Calculated mean nearest-neighbour distance and density for crystals that contain fluorine

The table covers 13 crystals that contain fluorine. Its columns give the mean nearest-neighbour distance and density, computed with LDA+U in SIESTA.

```
crystal                    mean nearest-neighbour distance (Å)  density (g/cm³)
VZnF5 (C2/c)                                              1.91             4.17
FeF2 (rutile)                                             1.98             4.48
Ti2BrN2F (Pmm2)                                           2.10             4.31
MgVF5 (C2/c)                                              1.91             3.38
ZnF2 (rutile)                                             1.99             5.15
NiF2 (rutile)                                             1.96             5.07
BaCuSF (P4/nmm)                                           2.48             5.83
MgV2ZnF10 (C2)                                            1.91             3.77
BaAgSF (P4/nmm)                                           2.61             6.27
MgF2 (rutile)                                             1.97             3.24
MnF2 (rutile)                                             2.07             4.11
RbMnF3 (cubic perovskite)                                 2.25             4.58
RbCdF3 (cubic perovskite)                                 2.35             5.17
```

Crystals with a larger mean nearest-neighbour distance tend to have a higher density as well. The rule is not strict. MnF2 is an exception. Its mean nearest-neighbour distance is larger than that of NiF2 (2.07 Å against 1.96 Å). Yet its density is lower: 4.11 g/cm³ against 5.07 g/cm³. MgF2 and VZnF5 also break the pattern. MgF2 has the larger mean nearest-neighbour distance, at 1.97 Å against 1.91 Å. Yet its density is lower: 3.24 g/cm³ against 4.17 g/cm³. With 1.96 Å and 1.97 Å, NiF2 and MgF2 are nearly level in mean nearest-neighbour distance. In density they differ clearly: 5.07 g/cm³ against 3.24 g/cm³.